Computed formation energy, mean nearest-neighbour distance and density across crystals of space group P3m1

All 16 crystals of space group P3m1 in the table were run with LDA in SIESTA, and the columns give formation energy, mean nearest-neighbour distance and density.

```
crystal	formation energy (eV/atom)	mean nearest-neighbour distance (Å)	density (g/cm³)
In2SbAs	-0.13	2.68	5.7
TaPC2	0.42	1.93	7.6
BaGeCO	-0.71	2.08	5.7
ReSeS	-0.36	2.44	9.5
NbBrN	-0.99	2.23	6.2
PtMoSe4	-0.32	2.53	8.2
Hf3Ta3Ge2C4	0.00	2.14	10.6
Cd6TeSe5	-0.41	2.61	6.0
Ga2AsN	-0.26	2.08	5.8
Pt2Te3S	-0.32	2.62	10.1
NbWTe2Se2	-0.44	2.63	8.5
CdPbTe2	-0.15	2.86	6.2
AlIn5PN5	-0.40	2.12	6.2
SiGe	0.01	2.39	4.0
NbPt3Se7S	-0.49	2.52	8.7
SiGe3Sn4	0.06	2.57	5.4
```

For TaPC2 the mean nearest-neighbour distance is 1.93 Å, the smallest in the set, whereas CdPbTe2 reaches 2.86 Å, the largest. For these crystals, knowing the mean nearest-neighbour distance tells you little about the density. With mean nearest-neighbour distance values of 2.14 Å and 2.12 Å, Hf3Ta3Ge2C4 and AlIn5PN5 are nearly matched, whereas their density comes out at 10.6 g/cm³ and 6.2 g/cm³. LDA usually gives volumes slightly smaller than measured, so the densities come out slightly too high.